## Calculated band gaps for crystals that contain silicon

For 8 crystals that contain silicon, the band gaps were calculated with HSE06 in Quantum ESPRESSO. The results are listed in the table below. Before these calculations, the structures had been relaxed with a different method, PBE. Unlike the calculated properties, the mean atomic mass requires nothing beyond the formula.

| crystal | structure | mean atomic mass (u) | band gap (eV) |
|---|---|---|---|
| Si3N4 | P6_3/m | 20 | 5.7 |
| SiC | wurtzite | 20 | 3.3 |
| SiC | zinc blende | 20 | 2.3 |
| ZrSi5C6 | P3m1 | 25 | 1.6 |
| SiC | R-3m | 20 | 1.2 |
| BaSc2Si2 | P4mm | 57 | 1.2 |
| OsSi | P2_13 | 109 | 1.2 |
| MoSi2 | P6_222 | 51 | 0.5 |

There is a general tendency for the band gap to be smaller where the mean atomic mass is higher. ZrSi5C6 and SiC (R-3m) run against this tendency. Although the mean atomic mass of ZrSi5C6 is higher, 25 u as against 20 u, its band gap (1.6 eV) is larger than that of SiC (R-3m) (1.2 eV). The band gap ranges from 0.5 eV for MoSi2 to 5.7 eV for Si3N4.